## Films with (11-20) faces that contain phosphorus: band gap, electron affinity and ionisation energy

The band gap, electron affinity and ionisation energy of 7 films with (11-20) faces that contain phosphorus are given in the table below. None of these values is measured: each was calculated with PBEsol in GPAW. Prior to the calculations reported here, each structure was relaxed with LDA.

```json
[
  {"crystal": "Al2GaP3(11-20)", "crystal structure": "P3m1", "film": "5.8 Å", "band gap (eV)": 0.34, "electron affinity (eV)": 5.147, "ionisation energy (eV)": 5.49},
  {"crystal": "Al2AsP(11-20)", "crystal structure": "P3m1", "film": "5.9 Å", "band gap (eV)": 1.06, "electron affinity (eV)": 4.530, "ionisation energy (eV)": 5.59},
  {"crystal": "Ga2AsP(11-20)", "crystal structure": "R3m", "film": "9.7 Å", "band gap (eV)": 0.72, "electron affinity (eV)": 4.393, "ionisation energy (eV)": 5.11},
  {"crystal": "InCuPI(11-20)", "crystal structure": "R3m", "film": "6.2 Å", "band gap (eV)": 0.73, "electron affinity (eV)": 4.100, "ionisation energy (eV)": 4.83},
  {"crystal": "GaAlP2(11-20)", "crystal structure": "P3m1", "film": "7.6 Å", "band gap (eV)": 1.76, "electron affinity (eV)": 3.960, "ionisation energy (eV)": 5.72},
  {"crystal": "Ga2SbP(11-20)", "crystal structure": "R3m", "film": "4.0 Å", "band gap (eV)": 1.56, "electron affinity (eV)": 3.537, "ionisation energy (eV)": 5.10},
  {"crystal": "AlInSbP(11-20)", "crystal structure": "R3m", "film": "4.2 Å", "band gap (eV)": 1.74, "electron affinity (eV)": 3.518, "ionisation energy (eV)": 5.26}
]
```

There is a general tendency for the electron affinity to be smaller where the band gap is larger. Al2AsP(11-20) and Ga2AsP(11-20) are a case where the tendency fails, since Al2AsP(11-20) has the larger band gap (1.06 eV compared with 0.72 eV) but an electron affinity that is larger (4.530 eV compared with 4.393 eV). The electron affinity is largest for Al2GaP3(11-20), at 5.147 eV, and smallest for AlInSbP(11-20), at 3.518 eV.